### Longitudinal speed of sound, elastic constant C12, elastic constant C44 and Poisson's ratio of crystals of three elements

The chgnet package calculations with CHGNet 0.3.0 provided the longitudinal speed of sound, elastic constant C12, elastic constant C44 and Poisson's ratio of the 18 crystals of three elements in the table.

| crystal | structure | longitudinal speed of sound (km/s) | C12 (GPa) | C44 (GPa) | Poisson's ratio |
|---|---|---|---|---|---|
| W2MoO9 | P-3m1 | 7.255 | 108.05 | 149.1 | 0.2985 |
| ZnAl2O4 | spinel | 7.855 | 155.46 | 95.4 | 0.3337 |
| Al2MoO6 | P4_2/mnm | 8.057 | 142.40 | 89.8 | 0.2915 |
| AlFeO3 | R3c | 7.481 | 120.05 | 71.0 | 0.2936 |
| BaRuO3 | cubic perovskite | 5.975 | 138.48 | 52.8 | 0.3586 |
| CrReO6 | P4/mmm | 7.044 | 43.56 | 42.2 | 0.2777 |
| Mn3SO6 | R-3 | 7.769 | 189.53 | 41.8 | 0.4023 |
| SnSO | P2_13 | 5.179 | 82.63 | 36.3 | 0.3488 |
| Mg5CoO6 | P3m1 | 6.770 | 86.30 | 36.0 | 0.3560 |
| PbZrO3 | cubic perovskite | 5.453 | 127.36 | 28.5 | 0.3903 |
| MgZn2O3 | P3m1 | 5.812 | 88.10 | 23.9 | 0.3765 |
| ScIn3N4 | R3m | 4.864 | 93.56 | 18.5 | 0.3934 |
| CeRh3B | Pm-3m | 4.863 | 172.06 | 13.4 | 0.4450 |
| Mg2Cd3Te5 | I-4m2 | 2.942 | 32.48 | 4.5 | 0.4525 |
| MnIn2F4 | I4/mmm | 3.160 | 0.90 | 3.8 | 0.3851 |
| Pb3Te2Se | P-3m1 | 2.113 | 29.52 | 3.0 | 0.4523 |
| GaInAs2 | P3m1 | 2.971 | 43.03 | 2.8 | 0.4717 |
| Bi2TeO2 | I4/mmm | 2.981 | 71.04 | 1.6 | 0.4467 |

The longitudinal speed of sound and the elastic constant C44 tend to increase together across the table. Although Al2MoO6 has a higher longitudinal speed of sound than W2MoO9 (8.057 km/s and 7.255 km/s), its elastic constant C44 of 89.8 GPa is lower than the 149.1 GPa of W2MoO9.

The 3 crystals in the table that contain aluminium differ in mean elastic constant C44 from the others: 85.4 GPa compared with 30.5 GPa. The elastic constant C44 ranges from 1.6 GPa for Bi2TeO2 to 149.1 GPa for W2MoO9.